Crystals that contain tellurium and their calculated maximum atomic spin moments

The following values of maximum atomic spin moments were obtained from LDA calculations in SIESTA for 13 crystals that contain tellurium. The structures entering these calculations were taken from an earlier relaxation with PBE+D3(BJ). The column of mean atomic mass requires no calculation, as it is determined by the formula.

```
crystal	structure	max. spin moment of an atom (μB)	mean atomic mass (u)
V2Mo2TeS7	P3m1	0.6	53.8
V2TeS3	Imm2	0.0	54.3
V4Te2Se3S3	Pm	0.8	66.0
Fe3Te2Se	P4mm	2.1	83.6
MgTiP2Te6	C2	0.1	90.0
Hf3V2Te2Se8	P3m1	1.4	101.6
VMn2SbTe5	P3m1	4.1	102.3
NbVTe4	P-6m2	0.8	109.0
VBiTe2Se2	P2/m	1.0	112.2
MnBi2Te2Se2	R3m	4.4	126.6
Hf3V2Te10	P-3m1	1.4	127.6
VBiTe4	Pmn2_1	1.3	128.4
ReTeSe	P3m1	0.0	130.9
```

Although the mean atomic mass of MnBi2Te2Se2 (126.6 u) is close to that of Hf3V2Te10 (127.6 u), their maximum atomic spin moment differs clearly: 4.4 μB against 1.4 μB. The mean atomic mass and the maximum atomic spin moment show no clear relation in this table.

These calculations say nothing about whether each crystal can be made. Some of them exist only on paper.